This table collects the band gap, volume per atom and density of 8 crystals that contain bismuth. The values come from r2SCAN+D3(BJ) calculations carried out in VASP 6.6.1. Mean atomic mass is determined by the formula and was not calculated.

```
crystal              band gap (eV)  mean atomic mass (u)  volume per atom (Å³)  density (g/cm³)
InBi2 (P6/mmm)               0.000                   178                  30.6              9.7
RbBi2 (cubic Laves)          0.000                   168                  36.5              7.6
BiTe2 (C2/m)                 0.520                   155                  35.1              7.3
BiSe2 (C2/m)                 0.971                   122                  27.8              7.3
InBi3Se6 (R3m)               0.804                   122                  28.1              7.2
BiSbTe2Se (R3m)              0.347                   133                  31.8              6.9
Bi5SbTe2S7 (Cm)              0.669                   110                  27.9              6.5
BiS2 (C2/m)                  1.331                    91                  24.0              6.3
```

Where the band gap is larger, the mean atomic mass is mostly lower. The trend does not hold for BiSe2 against Bi5SbTe2S7. Although BiSe2 has a larger band gap, 0.971 eV compared with 0.669 eV, its mean atomic mass of 122 u is higher than the 110 u of Bi5SbTe2S7.